# Calculated Young's modulus, elastic constant C13 and elastic constant C11 for crystals of space group R3m

Using PET-OMat-S in UPET, we computed the Young's modulus, elastic constant C13 and elastic constant C11 of 17 crystals of space group R3m. The table summarizes these results. The mean atomic mass follows from the composition. It is not an output of the calculations.

```
crystal      Young's modulus (GPa)  C13 (GPa)  mean atomic mass (u)  C11 (GPa)
Sn4Se3S5                        59         15                    73         72
Ge2SnPb                         57         20                   118         75
Ga7Sb6P                         72         21                    89         90
GaIn4Sb3As2                     51         23                   104         70
Zn5Te3Se2                       58         25                    87         81
Al2SbAs                         81         30                    63        104
CdSiAs2                         39         32                    73         66
Si2Ge2PbC5                     309         36                    47        340
SrZrPd2Bi2                      72         37                   135        114
Al2GaTlBAs5                     80         38                    71        102
Y4CdAs4S                        18         39                    80         54
Al5AsP4                        114         40                    33        148
CoCu4AgSn2                      46         76                    82        164
FeNiPdPt                       187        126                   104        299
CoNiRu2Si8                     107        130                    45        196
CoPtRu2Si8                     109        145                    57        205
Ti2NbMoC4                      423        183                    42        498
```

At 423 GPa, Ti2NbMoC4 shows the highest Young's modulus of the set. Y4CdAs4S shows the lowest, with 18 GPa. We observe a positive trend between the elastic constant C11 and the Young's modulus. Exceptions may occur. The trend does not hold for CoCu4AgSn2 and Ga7Sb6P. CoCu4AgSn2 has an elastic constant C11 of 164 GPa, which is higher than the 90 GPa of Ga7Sb6P. Its Young's modulus of 46 GPa is still lower than the 72 GPa of Ga7Sb6P.